# Results for crystals of space group F-43m: lattice parameter a and density

The table lists lattice parameter a and density for 10 crystals of space group F-43m, calculated with rSCAN in VASP.

```
crystal	a (Å)	density (g/cm³)
TaMnAlCo	5.89	10.4
Li2GaPt	6.02	8.5
Li2GaAu	6.18	7.9
NbMnAlCo	5.90	7.6
VMnAlCo	5.68	6.9
Mg2InTl	7.36	6.1
Mg2GaTl	7.13	5.9
Li2GaPd	6.05	5.7
Mg2AlTl	7.10	5.2
MgZnAl4O8	8.07	4.1
```

MgZnAl4O8 has the largest lattice parameter a, at 8.07 Å. VMnAlCo has the smallest, at 5.68 Å. Crystals with a higher density tend to have a smaller lattice parameter a.

The tendency does not hold for Li2GaPt compared with VMnAlCo. With density values of 8.5 g/cm³ and 6.9 g/cm³, their lattice parameters a are 6.02 Å and 5.68 Å, so the lattice parameter a of Li2GaPt is larger. A second exception is Mg2InTl against Li2GaPd: the density of Mg2InTl is higher (6.1 g/cm³ against 5.7 g/cm³), yet its lattice parameter a is larger (7.36 Å against 6.05 Å). The mean lattice parameter a is 7.42 Å among the 4 crystals that contain magnesium and 5.95 Å among the rest.